Calculated density and maximum zone-centre phonon frequency without LO shift for crystals that contain platinum

This table lists the density and maximum zone-centre phonon frequency without LO shift of 15 crystals that contain platinum. The values were calculated with SevenNet-0 in SevenNet 0.13.0.

| crystal | structure | density (g/cm³) | max. phonon at Γ, no LO shift (cm⁻¹) |
|---|---|---|---|
| FeHgPt2 | P4/mmm | 16.581 | 207.6 |
| FePt | CsCl type | 14.527 | 163.1 |
| Ni2PtRu3 | Pmma | 12.753 | 238.5 |
| FeNi2Pt | Pmm2 | 12.479 | 232.0 |
| Fe2CoPt | I4/mmm | 12.172 | 210.8 |
| GaAg2Pt | F-43m | 12.076 | 146.6 |
| Ga2FePt | P4/mmm | 11.755 | 216.8 |
| FeNi3Pd3Pt | P-4m2 | 11.529 | 210.6 |
| MnNi6Pt | Fm-3m | 10.734 | 276.0 |
| Zr4Pt3RuSi4 | Pm | 9.729 | 337.1 |
| PdPtS2 | P-3m1 | 9.080 | 255.2 |
| Ni2PtRuSi4 | Pm | 8.147 | 362.8 |
| Mg2GaPt | F-43m | 7.926 | 263.8 |
| Co2NiPtSi4 | Pm | 7.900 | 377.2 |
| Y2PtSnO6 | R-3 | 6.909 | 548.3 |

Among these crystals, the maximum zone-centre phonon frequency without LO shift is highest for Y2PtSnO6, with 548.3 cm⁻¹. It is lowest for GaAg2Pt, with 146.6 cm⁻¹. When the density is higher, the maximum zone-centre phonon frequency without LO shift is usually lower. The trend does not hold for Ni2PtRu3 and FeNi3Pd3Pt. Ni2PtRu3 has a density of 12.753 g/cm³, while FeNi3Pd3Pt has 11.529 g/cm³. However, Ni2PtRu3 has a maximum zone-centre phonon frequency without LO shift of 238.5 cm⁻¹, which is higher than the 210.6 cm⁻¹ of FeNi3Pd3Pt. FeHgPt2 and GaAg2Pt also do not follow the tendency. Of the two, FeHgPt2 has the higher density, 16.581 g/cm³ compared with 12.076 g/cm³. Its maximum zone-centre phonon frequency without LO shift, however, is higher. It is 207.6 cm⁻¹ for FeHgPt2 and 146.6 cm⁻¹ for GaAg2Pt. A mean maximum zone-centre phonon frequency without LO shift of 359.0 cm⁻¹ is found for the 3 crystals that contain silicon. The remaining crystals give a mean of 247.4 cm⁻¹.